### Crystals that contain indium: density and volume per atom

Below you will find 13 crystals that contain indium. Their density and volume per atom were computed with PET-OMat-S in UPET.

```
crystal,structure,density (g/cm³),volume per atom (Å³)
AgInTe2,I-42d,5.66,35.1
In3Bi2P,P3m1,6.20,35.4
AlIn3Sb3N,Pmm2,5.42,28.7
Ga2In2AsP3,R3m,4.57,24.4
Al3GaIn4As8,I-4m2,4.75,26.4
Al2GaInNi4,Pmmm,7.55,13.0
InC,rock salt,7.56,13.9
Y2Sc4InN7,R3m,5.36,12.6
Ti3InN4,Pm-3m,6.21,10.5
Al3InN4,P-6m2,4.53,11.5
ZnInH3,cubic perovskite,5.22,11.7
ScAl6Ga3In2P12,P1,3.17,22.2
Al2In2As3P,P1,4.38,25.6
```

We do not see any clear link between density and volume per atom for these crystals. Mean atomic mass (in u) divided by volume per atom (in Å³), multiplied by 1.6605, gives the density in g/cm³. The density of Ga2In2AsP3 (4.57 g/cm³) is very close to that of Al3InN4 (4.53 g/cm³). Their volume per atom, 24.4 Å³ and 11.5 Å³, is clearly different. The mean density is 4.58 g/cm³ for the 4 crystals that contain phosphorus and 5.81 g/cm³ for all others. The density ranges from 3.17 g/cm³ for ScAl6Ga3In2P12 up to 7.56 g/cm³ for InC.